Using UPET at the PET-OMAD-S level, I obtained the density and mean nearest-neighbour distance for 11 crystals of space group Imm2, as tabulated below. Note on the mass column: these values follow from the formulas and were not computed.

```
crystal      density (g/cm³)  mean atomic mass (u)  mean nearest-neighbour distance (Å)
AlInBSb3                 5.4                    86                                 2.53
NiCuRu                  10.5                    74                                 2.52
Al4GaIn2As7              4.6                    67                                 2.48
Sc3GaInN5                5.8                    39                                 2.18
TiRuMo2CN                8.6                    61                                 2.03
In7Sb3As3P               5.6                   102                                 2.67
Al4GaIn2P7               3.4                    45                                 2.39
TiTa3NbC5               11.5                    74                                 2.19
Al2InAsP2                3.7                    51                                 2.42
Sc2GeTe2Se2              5.4                    82                                 2.69
Al4GaIn2Sb7              4.9                    90                                 2.68
```

Crystals with a higher mean atomic mass tend to have a larger mean nearest-neighbour distance as well. Compare TiRuMo2CN and Al4GaIn2P7. The mean atomic mass of TiRuMo2CN is higher (61 u against 45 u), but its mean nearest-neighbour distance is smaller (2.03 Å against 2.39 Å), contrary to the tendency. Likewise, the mean atomic mass of In7Sb3As3P (102 u) is higher than that of Sc2GeTe2Se2 (82 u), while the mean nearest-neighbour distance of In7Sb3As3P (2.67 Å) is smaller than that of Sc2GeTe2Se2 (2.69 Å).